**Computed outward shift of the neighbours, maximum gap near the Fermi level, defect formation energy and maximum shift of a host atom for a set of calcium vacancies**

Below are 6 calcium vacancies with their outward shift of the neighbours, maximum gap near the Fermi level, defect formation energy and maximum shift of a host atom. All values were calculated with PBEsol using GPAW 26.7.0.

```
crystal  crystal structure                        defect  mean outward shift of neighbours (Å)  max. gap near the Fermi level (eV)  defect formation energy (eV)  max. shift of a host atom (Å)
CaH2                  Pnma  Ca vacancy, cell of 23 atoms                                  0.40                               2.226                         3.852                            2.8
Ca2IN                 R-3m  Ca vacancy, cell of 27 atoms                                  0.26                               2.284                         5.124                            0.3
CaSeO4              I4_1/a  Ca vacancy, cell of 23 atoms                                  0.04                               3.317                        11.104                            0.2
CsCaH3    cubic perovskite  Ca vacancy, cell of 39 atoms                                  0.07                               2.617                         7.034                            0.1
CaGa2S4               Cccm  Ca vacancy, cell of 27 atoms                                  0.06                               2.351                         7.295                            0.1
CaSe             rock salt  Ca vacancy, cell of 31 atoms                                  0.05                               2.042                         2.589                            0.1
```

Maximum gap near the Fermi level ranges from 2.042 eV for the Ca vacancy in CaSe to 3.317 eV for the Ca vacancy in CaSeO4. As a rule, a higher defect formation energy goes with a larger maximum gap near the Fermi level, though not in every case. The tendency fails for the Ca vacancy in CaGa2S4 and the Ca vacancy in CsCaH3. Although the Ca vacancy in CaGa2S4 has the higher defect formation energy (7.295 eV against 7.034 eV), its maximum gap near the Fermi level is smaller (2.351 eV against 2.617 eV).

Defect energies: neutral defects, with atoms exchanged with the pure elements.